### Calculated volume per atom and band gap for crystals of space group P-4m2 that contain oxygen

We run PBE calculations in VASP on 12 crystals of space group P-4m2 that contain oxygen and collect their volume per atom and band gap in the table below.

```
crystal        volume per atom (Å³)  band gap (eV)
CuAgH2O2                      10.37           0.00
NaCuH2O2                      10.29           0.00
SiGe3O8                       20.22           3.21
ZrTa2NbO8                     10.67           0.00
HfWSi4Sn2O16                  11.01           0.00
Nb2AsPO10                     13.08           3.23
ZrHfSi4Sn2O16                 11.08           2.60
Zn3CdTe2O2                    20.59           0.00
Mg5ZnO6                       14.89           2.42
Cr3SnO                        13.50           0.00
Mn3SnO                        14.59           0.00
Cu3SnO                        15.08           0.00
```

If we scan the volume per atom column, Zn3CdTe2O2 comes out on top and NaCuH2O2 ends up at the bottom. In this table, band gap and volume per atom don't track each other in any clear way.